# Density of states near the Fermi level, work function and mean nearest-neighbour distance of films that contain gold

Calculations with PBEsol in VASP give the density of states near the Fermi level, work function and mean nearest-neighbour distance for the 6 films that contain gold in the table below.

| crystal | crystal structure | film | DOS within 0.2 eV of the Fermi level (states/eV per atom) | work function (eV) | mean nearest-neighbour distance (Å) |
|---|---|---|---|---|---|
| LaScAu2(110) | – | 10 Å, Sc at the surface | 0.9 | 3.490 | 2.860 |
| In3Au2Sn(11-20) | R3m | 4.6 Å | 0.5 | 4.294 | 2.814 |
| Ag6Au(11-20) | R-3 | 3.8 Å | 0.3 | 4.534 | 2.749 |
| AgAu2Sn(11-20) | P-6m2 | 6.3 Å | 0.4 | 4.546 | 2.738 |
| AgAuPt2(010) | C2/m | 4.2 Å | 1.3 | 5.036 | 2.692 |
| AlGaAu(110) | – | 11 Å, Al at the surface | 0.3 | 4.626 | 2.576 |

In most of the table, the mean nearest-neighbour distance falls as the work function rises, so that a larger work function tends to come with a smaller mean nearest-neighbour distance. AgAuPt2(010) and AlGaAu(110) go against this. Although AgAuPt2(010) has the larger work function of the two (5.036 eV and 4.626 eV), its mean nearest-neighbour distance of 2.692 Å is larger than the 2.576 Å of AlGaAu(110). The 3 crystals that contain silver have a mean work function of 4.705 eV, the others one of 4.137 eV.